Calculated lattice parameter c, volume per atom and density for crystals of the WC type that contain nitrogen

For 7 crystals of the WC type that contain nitrogen, the lattice parameter c, volume per atom and density were obtained from TPSS calculations carried out in VASP, and the results are compiled below. The mean atomic mass is not a calculated result but follows directly from the chemical formula.

\begin{tabular}{lrrrr}
\hline
crystal & mean atomic mass (u) & c (Å) & volume per atom (Å³) & density (g/cm³) \\
\hline
VN & 32.5 & 2.6489 & 8.6 & 6.3 \\
TiN & 30.9 & 2.7031 & 9.8 & 5.2 \\
MoN & 55.0 & 2.8654 & 10.2 & 9.0 \\
NbN & 53.5 & 2.8855 & 10.9 & 8.1 \\
TaN & 97.5 & 2.9016 & 10.9 & 14.9 \\
WN & 98.9 & 2.9265 & 10.4 & 15.8 \\
InN & 64.4 & 2.9381 & 13.3 & 8.0 \\
\hline
\end{tabular}

In most cases, the volume per atom is larger where the lattice parameter c is larger. An exception is provided by WN and NbN: WN has the larger lattice parameter c (2.9265 Å against 2.8855 Å), yet its volume per atom is smaller (10.4 Å³ against 10.9 Å³). The series VN 2.6489 Å, NbN 2.8855 Å, TaN 2.9016 Å shows the lattice parameter c growing at each step as one element is replaced by the next heavier member of its group. With 2.9381 Å, the lattice parameter c of InN is the largest in the set. The smallest lattice parameter c, 2.6489 Å, is calculated for VN.